For this table we calculated the minimum direct gap, ionisation energy and surface energy of 20 films with (010) faces that contain phosphorus, using PBE as implemented in VASP 6.6.1.

| crystal | crystal structure | film | minimum direct gap (eV) | ionisation energy (eV) | surface energy (J/m²) |
|---|---|---|---|---|---|
| P2Te3(010) | Pnma | 5.8 Å | 0.46 | 4.8 | 0.207 |
| AlTlAsP(010) | Pm | 18.7 Å | 0.63 | 5.0 | 0.394 |
| Ga3SbAsP(010) | Cm | 4.1 Å | 1.59 | 5.2 | 0.412 |
| In4As2PN(010) | Cm | 8.3 Å | 0.79 | 5.1 | 0.422 |
| Ga3Sb2P(010) | Imm2 | 19.0 Å | 0.22 | 4.5 | 0.448 |
| GaInAsP(010) | Pmc2_1 | 21.5 Å | 0.57 | 4.8 | 0.471 |
| In3AsPN(010) | Cm | 8.1 Å | 0.87 | 5.1 | 0.507 |
| AlGa2P2N(010) | Cm | 3.7 Å | 2.54 | 5.8 | 0.544 |
| Ga4SbAs2P(010) | Cm | 6.2 Å | 0.56 | 5.0 | 0.549 |
| Al2GaIn2P5(010) | Cm | 4.0 Å | 2.12 | 5.7 | 0.557 |
| AlIn2SbP2(010) | Imm2 | 10.7 Å | 0.55 | 4.6 | 0.558 |
| Al4InAs2P3(010) | Cm | 4.0 Å | 2.15 | 5.7 | 0.575 |
| Ga4As3P(010) | Cm | 8.0 Å | 1.32 | 5.1 | 0.581 |
| ZnSnAsP(010) | Cc | 12.3 Å | 0.72 | 5.0 | 0.586 |
| Al3SbAsP(010) | Imm2 | 8.2 Å | 1.11 | 4.9 | 0.638 |
| Al4GaAsP4(010) | Cm | 3.9 Å | 2.22 | 5.8 | 0.648 |
| Ga3In2P5(010) | Cm | 6.0 Å | 0.95 | 5.3 | 0.686 |
| Ga3SbP2(010) | Imm2 | 12.2 Å | 0.67 | 4.5 | 0.724 |
| AlGa5P6(010) | Cm | 17.5 Å | 1.47 | 5.4 | 0.733 |
| TaPO(010) | P2_1/c | 5.7 Å | 0.29 | 4.8 | 1.048 |

If you compare surface energy with minimum direct gap row by row, no consistent trend shows up. Al3SbAsP(010) and Al4GaAsP4(010) have nearly the same surface energy (0.638 J/m² and 0.648 J/m²), but their minimum direct gaps clearly differ: 1.11 eV against 2.22 eV.